# Results for point defects in crystals that contain oxygen: gap between filled and empty levels and maximum atomic spin moment

Each row gives the calculated gap between filled and empty levels and maximum atomic spin moment for one of 9 point defects in crystals that contain oxygen. The calculations used DD-RSH-CAM, run in the unnamed code. Prior to the calculations, each structure was relaxed using HSE06.

```
crystal     crystal structure                        defect  gap between filled and empty levels (eV)  max. spin moment of an atom (μB)
Li7TaO6                    R3    Zn-doped, cell of 28 atoms                                       2.7                             0.109
BeO                  P4_2/mnm    Sb-doped, cell of 64 atoms                                       3.8                             0.159
KZn2BBr2O3                R32    As-doped, cell of 36 atoms                                       3.9                             0.263
SrAl4O7                  C2/c    Pb-doped, cell of 48 atoms                                       3.9                             0.315
ZrSiO4               I4_1/amd    As-doped, cell of 48 atoms                                       3.2                             0.341
NbInO4                   P2/c     P-doped, cell of 24 atoms                                       2.8                             0.502
Ba2SnO4                I4/mmm    Nb-doped, cell of 35 atoms                                       2.8                             0.560
CdSiSnO5                 C2/c  Cd vacancy, cell of 47 atoms                                       3.7                             0.913
MnNiHO3                Cmc2_1    Ag-doped, cell of 24 atoms                                       2.8                             3.574
```

Knowing the maximum atomic spin moment of a crystal in this table says little about its gap between filled and empty levels.